Using PBE in VASP, we calculated the minimum optical phonon frequency, density, minimum direct gap and volume per atom of 11 crystals of space group Cm that contain oxygen, which the table below summarizes.

| crystal | min. optical phonon at Γ (cm⁻¹) | density (g/cm³) | minimum direct gap (eV) | volume per atom (Å³) |
|---|---|---|---|---|
| Sc2GeSnO7 | 29.6 | 4.30 | 3.47 | 13.80 |
| ZrTiPb2O6 | 29.9 | 7.60 | 2.85 | 14.20 |
| Ti2SnPb3O9 | 39.7 | 7.42 | 2.21 | 14.63 |
| CsLiH4SO5 | 42.4 | 2.67 | 4.97 | 13.27 |
| La2LuYO6 | 76.3 | 7.14 | 4.11 | 14.84 |
| HfIn2GeO7 | 79.2 | 6.15 | 2.41 | 14.54 |
| Sc2HfGeO7 | 88.0 | 4.94 | 4.43 | 13.86 |
| In2SiGeO7 | 95.9 | 5.17 | 2.24 | 12.92 |
| Mg2Zn3O5 | 104.6 | 4.39 | 1.52 | 12.30 |
| Mg3ZnO4 | 128.0 | 3.44 | 2.52 | 12.21 |
| MgBe3O4 | 210.9 | 2.89 | 5.49 | 8.28 |

The highest minimum optical phonon frequency in the set belongs to MgBe3O4, at 210.9 cm⁻¹, while Sc2GeSnO7 has the lowest minimum optical phonon frequency, at 29.6 cm⁻¹. A larger volume per atom is, in most cases, accompanied by a lower minimum optical phonon frequency. The trend does not hold for La2LuYO6 and Sc2GeSnO7. Although the volume per atom of La2LuYO6 is larger (14.84 Å³ compared with 13.80 Å³), its minimum optical phonon frequency is higher, at 76.3 cm⁻¹ against 29.6 cm⁻¹. HfIn2GeO7 and CsLiH4SO5 likewise do not follow the tendency. The volume per atom is larger for HfIn2GeO7 (14.54 Å³) than for CsLiH4SO5 (13.27 Å³), whereas the minimum optical phonon frequency is higher for HfIn2GeO7 (79.2 cm⁻¹) than for CsLiH4SO5 (42.4 cm⁻¹). The 3 crystals that contain magnesium have a mean minimum optical phonon frequency of 147.8 cm⁻¹, compared with 60.1 cm⁻¹ for the others.